The table below covers 6 films that contain oxygen. Its columns give the band gap and surface energy. None of these values was measured. They come from vdW-DF calculations in SIESTA 5.4.2.

<table>
<tr><th>crystal</th><th>crystal structure</th><th>film</th><th>band gap (eV)</th><th>surface energy (J/m²)</th></tr>
<tr><td>ZnWO4(001)</td><td>P2/c</td><td>5.0 Å</td><td>3.764</td><td>0.64</td></tr>
<tr><td>MgO(001)</td><td>rock salt</td><td>10.6 Å</td><td>3.725</td><td>1.07</td></tr>
<tr><td>SiO2(0001)</td><td>P3_221</td><td>9.2 Å</td><td>3.602</td><td>2.37</td></tr>
<tr><td>ZrO2(100)</td><td>P4_2/nmc</td><td>9.1 Å</td><td>2.744</td><td>1.52</td></tr>
<tr><td>Mg2ZnCdO4(11-20)</td><td>R3m</td><td>6.2 Å</td><td>1.102</td><td>1.58</td></tr>
<tr><td>IrO2(100)</td><td>rutile</td><td>11.4 Å</td><td>0.000</td><td>2.10</td></tr>
</table>

Compare the surface energy with the band gap. On the whole, a higher surface energy comes with a smaller band gap. The tendency does not always hold. For SiO2(0001) the surface energy is 2.37 J/m², for Mg2ZnCdO4(11-20) it is 1.58 J/m². The band gap of SiO2(0001) is 3.602 eV, which is larger than the 1.102 eV of Mg2ZnCdO4(11-20).